# Computed work function, density of states near the Fermi level and mean nearest-neighbour distance for films that contain titanium

Calculations with r2SCAN in VASP 6.6.1 gave the work function, density of states near the Fermi level and mean nearest-neighbour distance of 9 films that contain titanium, which are listed in the table.

```
crystal           crystal structure    film  work function (eV)  DOS within 0.2 eV of the Fermi level (states/eV per atom)  mean nearest-neighbour distance (Å)
ZrTi2CN2(110)                  I4mm   8.7 Å               2.760                                                      0.262                                 2.08
Ti2N(001)                    rutile   7.5 Å               3.118                                                      0.949                                 2.00
Ti3CN2(100)                    C2/m   9.0 Å               3.585                                                      0.412                                 2.05
TiTaCN(11-20)                   R3m   4.6 Å               3.826                                                      0.455                                 2.09
HfTiSi2(010)                 P2_1/m   5.5 Å               3.945                                                      0.411                                 2.48
TiAl2(010)                     Pmmn   5.6 Å               3.988                                                      0.884                                 2.75
ZrTiSi3Ge(100)                   C2   8.7 Å               4.065                                                      0.447                                 2.51
TiTa2Si3Ge3(001)                 C2  20.0 Å               4.222                                                      0.465                                 2.59
TiGe2(010)                     Fddd   4.3 Å               4.714                                                      0.608                                 2.62
```

A larger work function tended to go with a larger mean nearest-neighbour distance. An exception appeared between TiTa2Si3Ge3(001) and TiAl2(010). The work function was 4.222 eV for TiTa2Si3Ge3(001) and 3.988 eV for TiAl2(010), but the mean nearest-neighbour distance was 2.59 Å and 2.75 Å, so the mean nearest-neighbour distance of TiTa2Si3Ge3(001) was smaller.

The mean work function was 3.322 eV for the 4 crystals that contain nitrogen and 4.187 eV for all other entries. The work function was largest for TiGe2(010), with 4.714 eV, and smallest for ZrTi2CN2(110), with 2.760 eV.